Table of band gaps for crystals that contain sulfur

Using VASP with PBEsol, we calculated the band gaps for 9 crystals that contain sulfur. The table shows what came out. The mean atomic mass simply follows from each formula and does not come from the calculations.

```
crystal,band gap (eV),mean atomic mass (u)
MgCd5S6 (P31m),1.4,64.89
Li3AuS2 (Ibam),1.9,46.99
CdSO4 (I-4),3.7,34.74
CdPb2SeS2 (P3m1),0.5,111.65
PdAsS (P2_13),0.0,71.13
Co3Ni3Sn4S4 (Cm),0.0,68.28
Zn4Se3S (P-6m2),0.3,66.31
Li2ZnSnS4 (I-42m),1.8,40.78
GaAgSO (Pmm2),0.0,56.41
```

The band gap and the mean atomic mass mostly move in opposite directions here. CdPb2SeS2 and GaAgSO go against this. Although CdPb2SeS2 has the larger band gap of the two, 0.5 eV against 0.0 eV, its mean atomic mass is higher, 111.65 u against 56.41 u. Taking only the 3 crystals that contain cadmium, we get a mean band gap of 1.9 eV. The other crystals give 0.7 eV. As is usual for PBEsol, the calculated band gaps are expected to be somewhat smaller than measured ones.